Calculated distance to the site's neighbours and change in volume per atom of point defects in crystals that contain silicon

We calculated the distance to the site's neighbours and change in volume per atom of 16 point defects in crystals that contain silicon with PET-OMAD-S, using UPET, and collect the results here.

```
crystal,crystal structure,defect,mean distance to neighbours (Å),change in volume (%)
Si5Ge7,P3m1,"B-doped, cell of 36 atoms",2.09,-2.615
Si3Sn,R-3m,"Al-doped, cell of 32 atoms",2.42,-1.078
CsSi,I4_1/acd,"K-doped, cell of 32 atoms",3.75,-0.913
Si5Ge,P3m1,"P-doped, cell of 36 atoms",2.32,-0.798
TaSiC2,P6_3mc,6.25% N,1.99,-0.757
SiC,R3m,4.76% N,1.91,-0.467
Si,Ia-3,"Ga-doped, cell of 32 atoms",2.41,0.222
TiSiGe,F222,12.5% Nb,2.73,0.426
HfReSi,P-62m,11.1% Ga,2.70,0.459
Pt4Si3Ge,P2_1/m,6.25% Ag,2.73,0.648
Si3C,C2/m,"B-doped, cell of 32 atoms",1.67,0.650
HfSiC2,R3m,"Al-doped, cell of 28 atoms",2.10,0.943
CoSi2,fluorite,"W-doped, cell of 24 atoms",2.33,1.536
HfTiMo2Si4,Pmm2,25% Ge,2.86,1.683
W2Si3Ge,Amm2,16.7% Bi,2.75,2.268
Si4GeC,P3m1,"Bi-doped, cell of 24 atoms",2.32,3.197
```

Knowing the distance to the site's neighbours of a crystal here tells you little about its change in volume per atom. Averaged over the 5 crystals that contain carbon, the distance to the site's neighbours is 2.00 Å. For the rest of the table it is 2.64 Å.